## Shear modulus and Poisson's ratio for a set of crystals that contain indium

For 7 crystals that contain indium we calculated the shear modulus and Poisson's ratio with HISS, using the unnamed plane-wave code, and collected the results in the table below. The mean atomic mass in the table is not a result of the calculations. It follows directly from the formula.

```
crystal	structure	shear modulus (GPa)	Poisson's ratio	mean atomic mass (u)
In3BN4	P-43m	97	0.290	51
Y3InO	Pm-3m	51	0.259	80
Zn3In3AsP2Te3	Cm	31	0.282	88
Zn3In3As2PTe3	Cm	30	0.281	92
GaInAg2TeSe3	P1	18	0.344	96
In2Rh	antifluorite	33	0.366	111
In2Pd	antifluorite	28	0.362	112
```

The Poisson's ratio ranges from 0.259 for Y3InO to 0.366 for In2Rh. As a rule, the Poisson's ratio is higher where the mean atomic mass is higher. This is a tendency, not a strict law. Zn3In3As2PTe3 and In3BN4 are an example where the tendency fails: the mean atomic mass of Zn3In3As2PTe3 is higher (92 u against 51 u), and still its Poisson's ratio, 0.281, is lower than the 0.290 found for In3BN4.